**Calculated values of density and volume per atom for crystals that contain molybdenum**

We calculated the density and volume per atom of 13 crystals that contain molybdenum with MACE-MPA-0 as implemented in MACE, and the values are collected in the table. Unlike the other columns, the mean atomic mass was derived from the chemical formula rather than from the calculations.

<table>
<tr><th>crystal</th><th>structure</th><th>density (g/cm³)</th><th>volume per atom (Å³)</th><th>mean atomic mass (u)</th></tr>
<tr><td>TiAl4Co2Mo</td><td>Pmm2</td><td>5.4</td><td>14.1</td><td>46.2</td></tr>
<tr><td>TiWMoSi6</td><td>Fmm2</td><td>6.8</td><td>13.5</td><td>55.1</td></tr>
<tr><td>MgMo</td><td>CsCl type</td><td>5.7</td><td>17.4</td><td>60.1</td></tr>
<tr><td>WMo6C7</td><td>P-6m2</td><td>9.7</td><td>10.3</td><td>60.3</td></tr>
<tr><td>Nb2AlCo7Mo3</td><td>R3m</td><td>9.1</td><td>12.8</td><td>70.2</td></tr>
<tr><td>Ti2NiMo3</td><td>Cm</td><td>8.0</td><td>15.3</td><td>73.7</td></tr>
<tr><td>ReMoAs2P2</td><td>Cm</td><td>8.8</td><td>15.5</td><td>82.3</td></tr>
<tr><td>Ta2Co9Mo</td><td>R3m</td><td>11.4</td><td>12.0</td><td>82.4</td></tr>
<tr><td>TiNb3Ru5Mo</td><td>Pm</td><td>9.9</td><td>15.5</td><td>92.8</td></tr>
<tr><td>HfIr2MoSi2</td><td>Pmn2_1</td><td>13.2</td><td>14.9</td><td>119.2</td></tr>
<tr><td>IrMo</td><td>WC type</td><td>16.2</td><td>14.8</td><td>144.1</td></tr>
<tr><td>Pt2Mo</td><td>I4/mmm</td><td>16.9</td><td>15.9</td><td>162.0</td></tr>
<tr><td>PtIrWMo</td><td>Pmm2</td><td>18.3</td><td>15.1</td><td>166.8</td></tr>
</table>

The mean atomic mass tended to be higher where the density was higher, with some exceptions. Compared with Ti2NiMo3, WMo6C7 had a higher density (9.7 g/cm³ against 8.0 g/cm³) but a lower mean atomic mass (60.3 u against 73.7 u), contrary to the trend. Although the atoms of Ti2NiMo3 are heavier, it is the less dense of the two because they take up more room, with a volume per atom of 15.3 Å³ against 10.3 Å³ for WMo6C7. Grouping the crystals showed that the 3 that contain iridium had an average density of 15.9 g/cm³, while the remaining ones had an average of 9.2 g/cm³.